## Computed formation energy, mean nearest-neighbour distance and density for crystals of three elements

The table lists formation energy, mean nearest-neighbour distance and density for 7 crystals of three elements, all computed with LDA in Quantum ESPRESSO.

| crystal | structure | formation energy (eV/atom) | mean nearest-neighbour distance (Å) | density (g/cm³) |
|---|---|---|---|---|
| MgTiO3 | R-3 | -3.345 | 1.887 | 4.0 |
| Ti5NbN6 | P-3m1 | -2.091 | 2.093 | 6.2 |
| Zr3MoN2 | Imm2 | -1.294 | 2.127 | 7.5 |
| TaBrN | P-3m1 | -0.779 | 2.303 | 9.1 |
| Ni2SiGe3 | Pn-3m | -0.263 | 2.405 | 7.0 |
| ZrTaSi2 | R-3m | -0.438 | 2.567 | 7.9 |
| Sc3Ni2Pt | P-3m1 | -0.773 | 2.676 | 8.0 |

The highest density belongs to TaBrN (9.1 g/cm³) and the lowest to MgTiO3 (4.0 g/cm³). A higher density usually goes with a larger mean nearest-neighbour distance. TaBrN breaks the pattern relative to ZrTaSi2, with a higher density (9.1 g/cm³ vs 7.9 g/cm³) but a smaller mean nearest-neighbour distance (2.303 Å vs 2.567 Å).